# Point defects in crystals that contain selenium: calculated substitution energy, distance to the site's neighbours and change in volume per atom

Here we give the substitution energy, distance to the site's neighbours and change in volume per atom for 12 point defects in crystals that contain selenium. These are calculated values, obtained with rev-vdW-DF2 in VASP 6.6.1.

| crystal | crystal structure | defect | substitution energy (eV) | mean distance to neighbours (Å) | change in volume (%) |
|---|---|---|---|---|---|
| NbSnSe2S2 | P3m1 | Sb-doped, cell of 24 atoms | 1.946 | 2.7119 | 3.858 |
| NbMoSe2S2 | P-6m2 | Sb-doped, cell of 24 atoms | 4.342 | 2.7083 | 3.455 |
| TaWSe3S | P3m1 | Te-doped, cell of 24 atoms | 1.514 | 2.7907 | 3.121 |
| NbSe2 | P6_3/mmc | P-doped, cell of 24 atoms | 1.113 | 2.4522 | 0.807 |
| In2TeSe | P6_3mc | Pb-doped, cell of 32 atoms | 0.857 | 2.9929 | 0.512 |
| SnBiSbSe4 | R3m | Cl-doped, cell of 28 atoms | -0.178 | 3.1093 | 0.502 |
| ZrMoTe2Se2 | P3m1 | Bi-doped, cell of 24 atoms | 2.284 | 3.0394 | 0.468 |
| ZrTiSeS3 | P3m1 | Bi-doped, cell of 24 atoms | 1.923 | 3.1057 | 0.380 |
| InSe | P6_3/mmc | Lu-doped, cell of 32 atoms | -1.403 | 2.7664 | 0.143 |
| ZrHfSe4 | P-3m1 | Br-doped, cell of 36 atoms | -0.447 | 2.8408 | 0.003 |
| BiSbTeSe2 | Cm | S-doped, cell of 30 atoms | -0.064 | 2.7500 | -0.509 |
| Mo2Te3Se | P3m1 | S-doped, cell of 24 atoms | -0.379 | 2.4430 | -0.788 |

Sorting the table by change in volume per atom shows the substitution energy mostly increasing along with it. Compare Te-doped TaWSe3S and Bi-doped ZrMoTe2Se2. The change in volume per atom of Te-doped TaWSe3S (3.121 %) is larger than that of Bi-doped ZrMoTe2Se2 (0.468 %), but the substitution energy of Te-doped TaWSe3S (1.514 eV) is lower than that of Bi-doped ZrMoTe2Se2 (2.284 eV). The same kind of exception appears for Pb-doped In2TeSe and Bi-doped ZrTiSeS3. With 0.512 %, Pb-doped In2TeSe has a larger change in volume per atom than Bi-doped ZrTiSeS3, which has 0.380 %. Even so, the substitution energy of Pb-doped In2TeSe (0.857 eV) is lower than that of Bi-doped ZrTiSeS3 (1.923 eV). Here the defects carry no charge, and the energies refer to atoms taken from or given to the pure elements.